### Calculated change in volume per atom and distance to the site's neighbours for point defects in crystals that contain indium

The table below lists change in volume per atom and distance to the site's neighbours for 17 point defects in crystals that contain indium, all calculated with PBE+D3(BJ) in VASP.

| crystal | crystal structure | defect | change in volume (%) | mean distance to neighbours (Å) |
|---|---|---|---|---|
| In2Te3 | R-3m | 4.76% Bi | -0.1 | 3.1423 |
| GaIn3Se3S | P3m1 | I-doped, cell of 32 atoms | 1.4 | 2.9609 |
| In4Te2SeS | P3m1 | Bi-doped, −1% biaxial strain in the (0001) plane, cell of 32 atoms | 0.5 | 2.9331 |
| GaIn3Se4 | P3m1 | Bi-doped, cell of 32 atoms | 1.5 | 2.9328 |
| InSe | P-6m2 | Bi-doped, cell of 32 atoms | 1.6 | 2.8765 |
| GaIn3TeSe3 | P3m1 | I-doped, cell of 32 atoms | 1.7 | 2.8715 |
| Ga7InSe8 | Pm | 12.5% Cl | 0.1 | 2.7955 |
| GaIn3S4 | P3m1 | 6.25% Cl | 0.4 | 2.7178 |
| ZnIn2S4 | R3m | 25% Sn | 1.3 | 2.7076 |
| GaInTe2 | P-6m2 | Cl-doped, cell of 32 atoms | 0.1 | 2.6692 |
| Ga3InTeSe3 | P3m1 | Br-doped, −0.75% biaxial strain in the (0001) plane, cell of 32 atoms | -0.5 | 2.6604 |
| Ga2In2Se3S | P3m1 | Hg-doped, cell of 32 atoms | 0.2 | 2.6353 |
| GaInSeS | R3m | Sb-doped, cell of 28 atoms | 0.7 | 2.6213 |
| Ga3InTe4 | P3m1 | As-doped, cell of 32 atoms | -2.1 | 2.6016 |
| NaInO2 | R-3m | 14.3% Pb | 5.2 | 2.5109 |
| InAlN2 | P3m1 | C-doped, cell of 48 atoms | 0.5 | 2.2215 |
| LiInO2 | P4/nmm | 12.5% Mn, +1.5% biaxial strain in the (001) plane | 1.7 | 1.9595 |

There is no obvious pattern connecting distance to the site's neighbours with change in volume per atom in the table. Of all the crystals listed, In2Te3 with 4.76% Bi has the largest distance to the site's neighbours (3.1423 Å) and LiInO2 with 12.5% Mn the smallest (1.9595 Å).